Computed minimum direct gaps across crystals of space group R3m

The table lists the minimum direct gaps of 11 crystals of space group R3m, calculated with GLLB-SC in GPAW 26.7.0. The crystal structures had been relaxed beforehand with PBE. No calculation is involved in the mean atomic mass, which is determined by the formula.

<table>
<tr><th>crystal</th><th>mean atomic mass (u)</th><th>minimum direct gap (eV)</th></tr>
<tr><td>SrHfO3</td><td>63</td><td>7.126</td></tr>
<tr><td>SrZrO3</td><td>45</td><td>6.845</td></tr>
<tr><td>LiCuHBr</td><td>38</td><td>4.573</td></tr>
<tr><td>BaSrTi2O6</td><td>42</td><td>4.436</td></tr>
<tr><td>SrCaTeS</td><td>72</td><td>3.943</td></tr>
<tr><td>CdPbSeS</td><td>108</td><td>2.459</td></tr>
<tr><td>InAlN2</td><td>42</td><td>1.749</td></tr>
<tr><td>AlAuAsI</td><td>106</td><td>1.718</td></tr>
<tr><td>CdPbTeS</td><td>120</td><td>1.420</td></tr>
<tr><td>GeSnSe2</td><td>87</td><td>0.557</td></tr>
<tr><td>SnPbSeS</td><td>109</td><td>0.444</td></tr>
</table>

Where the mean atomic mass is higher, the minimum direct gap is usually smaller. SrHfO3 and BaSrTi2O6 run against this tendency: SrHfO3 has the higher mean atomic mass (63 u against 42 u), yet its minimum direct gap is larger (7.126 eV against 4.436 eV). Averaged over the 3 crystals that contain oxygen, the minimum direct gap is 6.136 eV, against 2.108 eV for the rest. At 7.126 eV, the minimum direct gap of SrHfO3 is the largest in the set. That of SnPbSeS, 0.444 eV, is the smallest.